### Outward shift of the neighbours, density of states near the Fermi level and maximum shift of a host atom of point defects in crystals that contain titanium

Listed here are 12 point defects in crystals that contain titanium with their outward shift of the neighbours, density of states near the Fermi level and maximum shift of a host atom, as calculated with PBEsol in the unnamed code.

```
crystal        crystal structure                                                      defect  mean outward shift of neighbours (Å)  DOS within 0.4 eV of the Fermi level (states/eV per atom)  max. shift of a host atom (Å)
HfTiN2                        C2                  Hf vacancy (site 3 of 3), cell of 35 atoms                                   0.0                                                      0.339                          0.151
TiPtSi2                       Pm  Pt vacancy (next to 2 Pt, 6 Si and 2 Ti), cell of 31 atoms                                  −0.1                                                      0.634                          0.245
Hf2Ti3C2N3                   R3m                   C vacancy (site 2 of 2), cell of 39 atoms                                   0.1                                                      0.314                          0.101
TiNbB4                    P6/mmm                                 B vacancy, cell of 53 atoms                                   0.0                                                      0.218                          0.047
ZrTi3Si8                    Amm2  Si vacancy (next to 2 Si, 4 Ti and 2 Zr), cell of 35 atoms                                  −0.1                                                      0.306                          0.466
Ti2MoSi2                  P4/mbm                         Ti-on-Mo antisite, cell of 40 atoms                                   0.0                                                      0.495                          0.021
HfTiSi4                     C2/m  Si vacancy (next to 2 Hf, 2 Si and 4 Ti), cell of 35 atoms                                  −0.1                                                      0.269                          0.436
TiTaSi4                     Amm2                         Si-on-Ti antisite, cell of 30 atoms                                   0.0                                                      0.361                          0.139
Ti2Al2NiCu2Ir              P-4m2                         Al-on-Ir antisite, cell of 32 atoms                                   0.1                                                      0.502                          0.066
HfTi5N6                     C2/m                  Ti vacancy (site 2 of 3), cell of 23 atoms                                   0.1                                                      0.343                          0.084
ZrHfTi2N2                   Cmmm                                Zr vacancy, cell of 23 atoms                                   0.0                                                      0.606                          0.079
TiTaC2                      R-3m                         Ti-on-Ta antisite, cell of 28 atoms                                   0.0                                                      0.282                          0.017
```

No crystal here exceeds the density of states near the Fermi level of the Pt vacancy in TiPtSi2, which is 0.634 states/eV per atom, and none falls below that of the B vacancy in TiNbB4, which is 0.218 states/eV per atom. Between density of states near the Fermi level and outward shift of the neighbours there is no evident link in these data. Compare the Ti-on-Mo antisite in Ti2MoSi2 and the Al-on-Ir antisite in Ti2Al2NiCu2Ir: similar density of states near the Fermi level, 0.495 states/eV per atom and 0.502 states/eV per atom, but distinctly different outward shift of the neighbours, 0.0 Å and 0.1 Å.